### Calculated mean nearest-neighbour distance and band gap of crystals that contain oxygen

The following table brings together 7 crystals that contain oxygen, with mean nearest-neighbour distance and band gap for each, as calculated with PBE in the program VASP 6.6.1.

| crystal | mean nearest-neighbour distance (Å) | band gap (eV) |
|---|---|---|
| SiGeO4 (F222) | 1.665 | 3.936 |
| ScAl2GaO6 (Cm) | 1.893 | 3.436 |
| Mg3CdO4 (R-3m) | 2.165 | 2.170 |
| MgHgO2 (Amm2) | 2.165 | 0.000 |
| La4Sb2O3 (P-6m2) | 2.626 | 0.000 |
| Ta5NbS4O4 (Pm) | 2.252 | 0.000 |
| ZrHfNb2O8 (C222) | 2.055 | 0.000 |

The largest mean nearest-neighbour distance in the table belongs to La4Sb2O3, at 2.626 Å, while SiGeO4 sits at the other end with 1.665 Å. The band gap and the mean nearest-neighbour distance tend to pull in opposite directions: where the band gap is larger, the mean nearest-neighbour distance is usually smaller. Not every crystal follows suit. Although Mg3CdO4 exceeds ZrHfNb2O8 in band gap, with 2.170 eV against 0.000 eV, its mean nearest-neighbour distance of 2.165 Å is larger than that of ZrHfNb2O8, which is 2.055 Å.